Crystals that contain aluminium compared by volume per atom, minimum direct gap and density

The volume per atom, minimum direct gap and density of 13 crystals that contain aluminium were calculated with revPBE+D3(BJ), using CP2K, and are collected in the table. The mean atomic mass column is obtained from the formula, not from the calculations.

| crystal | volume per atom (Å³) | minimum direct gap (eV) | density (g/cm³) | mean atomic mass (u) |
|---|---|---|---|---|
| Al2O3 (Cmcm) | 8.059 | 4.704 | 4.202 | 20.4 |
| Li2AlGaO4 (C2/m) | 8.340 | 5.076 | 4.345 | 21.8 |
| GaAlN2 (P4/mmm) | 8.768 | 2.415 | 5.905 | 31.2 |
| AlB3N4 (Imm2) | 9.254 | 2.785 | 2.589 | 14.4 |
| Al2O3 (C2/m) | 9.309 | 5.128 | 3.638 | 20.4 |
| ZnAl2O4 (spinel) | 9.457 | 4.159 | 4.599 | 26.2 |
| AlN (zinc blende) | 10.174 | 4.470 | 3.345 | 20.5 |
| AlInO3 (P6_3/mmc) | 11.007 | 2.659 | 5.727 | 38.0 |
| AlGa2InS6 (R3) | 18.491 | 1.341 | 4.253 | 47.4 |
| AlGa6P7 (R3m) | 19.891 | 1.852 | 3.948 | 47.3 |
| AlInAsP (P3m1) | 23.655 | 0.856 | 4.347 | 61.9 |
| Al2SbP (R3m) | 23.816 | 0.534 | 3.603 | 51.7 |
| Al6GaSb2As5 (R3m) | 24.005 | 0.453 | 4.199 | 60.7 |

Where the minimum direct gap is larger, the mean atomic mass is mostly lower. Compare Li2AlGaO4 with AlB3N4: the minimum direct gap is 5.076 eV and 2.785 eV respectively, so Li2AlGaO4 has the larger minimum direct gap, yet its mean atomic mass is higher (21.8 u against 14.4 u). For the 5 crystals that contain oxygen, the mean minimum direct gap is 4.345 eV. The remaining crystals give 1.838 eV. The largest minimum direct gap belongs to Al2O3 (C2/m) (5.128 eV) and the smallest to Al6GaSb2As5 (0.453 eV). Not every crystal here need be one that can be made, since some exist only on paper, and the calculations do not settle this.